## Maximum atomic spin moment, gap between filled and empty levels and distance to the site's neighbours calculated for erbium-doped crystals that contain oxygen

The following table gives the maximum atomic spin moment, gap between filled and empty levels and distance to the site's neighbours of 6 erbium-doped crystals that contain oxygen, as calculated in the unnamed plane-wave code with PBEsol.

```
crystal  crystal structure                      defect  max. spin moment of an atom (μB)  gap between filled and empty levels (eV)  mean distance to neighbours (Å)
La2O3                P-3m1  Er-doped, cell of 45 atoms                             2.865                                     0.798                            2.416
LaAlO3                R-3c  Er-doped, cell of 40 atoms                             2.815                                     0.701                            2.635
Al2O3                 C2/m  Er-doped, cell of 60 atoms                             2.862                                     0.605                            2.038
SiO2                P3_221  Er-doped, cell of 27 atoms                             3.077                                     0.320                            2.043
HfO2              P4_2/nmc  Er-doped, cell of 24 atoms                             3.057                                     0.259                            2.219
BaTiO3                Amm2  Er-doped, cell of 40 atoms                             3.115                                     0.045                            2.128
```

The largest gap between filled and empty levels in the table belongs to Er-doped La2O3 (0.798 eV), and the smallest belongs to Er-doped BaTiO3 (0.045 eV). The maximum atomic spin moment and the gap between filled and empty levels mostly move in opposite directions. A crystal with a larger maximum atomic spin moment usually has a smaller gap between filled and empty levels. One exception: Er-doped La2O3 has a larger maximum atomic spin moment than Er-doped LaAlO3 (2.865 μB against 2.815 μB), while the gap between filled and empty levels of Er-doped La2O3 is larger (0.798 eV against 0.701 eV).